This table covers 12 point defects in crystals that contain zinc. It gives their outward shift of the neighbours, maximum shift of a host atom and defect formation energy, calculated with MACE-MPA-0+D3(BJ). The program was MACE.

```
crystal     crystal structure                                                                                      defect  mean outward shift of neighbours (Å)  max. shift of a host atom (Å)  defect formation energy (eV)
MgZn4O5                   R3m                                                  Zn vacancy (site 4 of 4), cell of 29 atoms                                   0.1                          0.154                           5.1
ZnCdTe2                  P3m1                                                                Cd vacancy, cell of 35 atoms                                  −0.3                          0.388                           1.6
MgZn3O4                  Pmm2  O vacancy (next to 1 Mg and 3 Zn), −1% biaxial strain in the (001) plane, cell of 31 atoms                                  −0.2                          0.319                           4.7
Zn3CdSe2S2               P3m1                                                                Cd vacancy, cell of 31 atoms                                  −0.3                          0.282                           2.8
MgZn2O3                  P3m1       O vacancy (next to 4 Zn), +0.75% biaxial strain in the (0001) plane, cell of 23 atoms                                  −0.2                          0.373                           4.5
Zn3AlInO6                 R3m                                                   O vacancy (site 3 of 6), cell of 32 atoms                                  −0.1                          0.298                           4.8
Zn2GeSnO6                  R3                                                                Sn vacancy, cell of 39 atoms                                   0.1                          0.481                           9.0
Zn2CdO3                  P3m1                                                  O vacancy (next to 4 Zn), cell of 23 atoms                                  −0.1                          0.377                           4.4
Zn2SnO4                spinel                                                         Zn-on-Sn antisite, cell of 28 atoms                                   0.0                          0.065                           2.9
MgZnCdO3                 P3m1                                         O vacancy (next to 1 Cd and 3 Mg), cell of 23 atoms                                  −0.1                          0.476                           5.2
Mg3ZnO4                 Pm-3m                                                         Mg-on-Zn antisite, cell of 32 atoms                                   0.0                          0.029                          −2.9
Zn2HgTe2Se               P3m1                                                         Te-on-Hg antisite, cell of 24 atoms                                   0.0                          0.898                           1.4
```

There is no clear link between the maximum shift of a host atom and the defect formation energy in these data. The maximum shift of a host atom ranges from 0.029 Å for the Mg-on-Zn antisite in Mg3ZnO4 to 0.898 Å for the Te-on-Hg antisite in Zn2HgTe2Se. For the 9 crystals that contain oxygen, the maximum shift of a host atom averages 0.286 Å. The remaining crystals average 0.523 Å.

We treat neutral defects only. The reference for exchanged atoms is the pure elements.